Calculated values of defect formation energy, outward shift of the neighbours and maximum shift of a host atom for a set of point defects in crystals that contain selenium

Each row below is one of 11 point defects in crystals that contain selenium, with its defect formation energy, outward shift of the neighbours and maximum shift of a host atom as calculated by VASP using PBE+D3(BJ).

| crystal | crystal structure | defect | defect formation energy (eV) | mean outward shift of neighbours (Å) | max. shift of a host atom (Å) |
|---|---|---|---|---|---|
| TiMoSeS3 | P3m1 | Ti vacancy, cell of 23 atoms | 5.3 | -0.22 | 0.85 |
| TaW3Se4S4 | P3m1 | S-on-W antisite (site 3 of 3), cell of 36 atoms | 4.7 | 0.07 | 0.14 |
| ZrHfSeS3 | P3m1 | S vacancy (site 3 of 6), cell of 35 atoms | 3.6 | 0.28 | 0.30 |
| TiPtSe4 | P-3m1 | Pt vacancy, cell of 23 atoms | 3.1 | -0.18 | 0.51 |
| MoSeS | P3m1 | Se vacancy (site 3 of 4), cell of 35 atoms | 2.8 | -0.03 | 0.04 |
| HfSn3SeS7 | P3m1 | S vacancy (site 3 of 7), cell of 35 atoms | 1.7 | 0.05 | 0.66 |
| ScSbTeSe2 | R3m | Te-on-Se antisite (next to 6 Sb), cell of 30 atoms | 0.6 | 0.09 | 0.09 |
| Pt3Se5S | P3m1 | Se-on-S antisite, cell of 36 atoms | 0.0 | 0.04 | 0.09 |
| ZrHfSe2S2 | P-3m1 | Zr-on-Hf antisite, cell of 24 atoms | 0.0 | 0.02 | 0.02 |
| NbWSe2S2 | P3m1 | Nb-on-W antisite, cell of 24 atoms | -0.8 | 0.03 | 0.04 |
| TiSn2Se6 | R-3 | Ti-on-Sn antisite, cell of 36 atoms | -2.3 | -0.15 | 0.21 |

The outward shift of the neighbours spans from -0.22 Å for the Ti vacancy in TiMoSeS3 up to 0.28 Å for the S vacancy in ZrHfSeS3. Knowing the maximum shift of a host atom of a crystal here tells you little about its outward shift of the neighbours. If you split the table, the 3 crystals that contain titanium come to a mean outward shift of the neighbours of -0.18 Å, compared with 0.07 Å for the rest.

For the defect energies, the defects are neutral and atoms are taken from or returned to the pure elements.